The table below lists the volume per atom and linear thermal expansion coefficient at 300 K of 9 crystals that contain niobium. All values were calculated with PET-OMAD-S in UPET.

```
crystal                volume per atom (Å³)  linear thermal expansion at 300 K (×10⁻⁶/K)
NbO (Pm-3m)                           12.29                                          5.6
TaNbMo2 (Cmmm)                        16.33                                          6.1
Zr2NbB6 (R-3m)                         9.70                                          7.2
Ti3NbC4 (Pm-3m)                       10.19                                          7.5
Nb6SnSb (Pm-3)                        18.08                                          8.5
NbRuSi (half-Heusler)                 16.67                                          9.0
NbMo2B6 (R-3m)                         8.78                                          9.6
NbPt2 (Immm)                          15.54                                          9.7
NbAl (I4_1/amd)                       16.54                                         10.0
```

The volume per atom ranges from 8.78 Å³ for NbMo2B6 to 18.08 Å³ for Nb6SnSb. There is no discernible relation between the linear thermal expansion coefficient at 300 K and the volume per atom in these data. The linear thermal expansion coefficient at 300 K hardly separates NbMo2B6 (9.6 ×10⁻⁶/K) from NbPt2 (9.7 ×10⁻⁶/K). The volume per atom does, with 8.78 Å³ against 15.54 Å³.